Films that contain oxygen and their band gap and electron affinity

Listed here are 6 films that contain oxygen with their band gap and electron affinity. The values come from calculations with vdW-DF-C09, run in SIESTA 5.4.2. All structures were first relaxed with HSE06.

| crystal | crystal structure | film | band gap (eV) | electron affinity (eV) |
|---|---|---|---|---|
| CaWO4(101) | I4_1/a | 4.7 Å | 5.07 | 1.901 |
| La2MgHfO6(11-20) | R-3 | 8.6 Å | 3.73 | 1.936 |
| TiO2(110) | Pbcn | 3.5 Å | 3.24 | 4.281 |
| ZnGeO3(100) | Pnma | 7.6 Å | 1.55 | 4.940 |
| Ba4P2O(110) | Cmce | 13.0 Å | 1.24 | 0.403 |
| Ca2PtO4(100) | Pbam | 8.6 Å | 0.45 | 3.461 |

Between Ca2PtO4(100), at 0.45 eV, and CaWO4(101), at 5.07 eV, lie all other band gaps of the table. Sorting the table by band gap does not bring the electron affinities into any clear order.